Elastic constant C12 and transverse speed of sound for a set of crystals that contain sodium

The following table contains the elastic constant C12 and transverse speed of sound of 8 crystals that contain sodium. All values are calculated, using AM05 in SIESTA.

| crystal | structure | C12 (GPa) | transverse speed of sound (km/s) |
|---|---|---|---|
| NaLiHgTe2 | P-4m2 | 21.89 | 1.4 |
| NaPb3 | Cu3Au type | 27.69 | 1.1 |
| NaIn3 | Cu3Au type | 24.18 | 1.5 |
| NaH | rock salt | 11.77 | 3.7 |
| NaMgSb | P4/nmm | 6.22 | 2.2 |
| NaMgBi | P4/nmm | 6.30 | 1.6 |
| NaSn3 | Cu3Au type | 33.14 | 1.4 |
| NaCd3 | Cu3Au type | 33.40 | 1.5 |

The elastic constant C12 ranges from 6.22 GPa for NaMgSb to 33.40 GPa for NaCd3. The transverse speed of sound and the elastic constant C12 tend to move in opposite directions: where the transverse speed of sound is higher, the elastic constant C12 is mostly lower. The tendency does not hold for NaCd3 and NaLiHgTe2. Although the transverse speed of sound of NaCd3 is higher (1.5 km/s, compared with 1.4 km/s), its elastic constant C12 of 33.40 GPa is higher than the 21.89 GPa of NaLiHgTe2.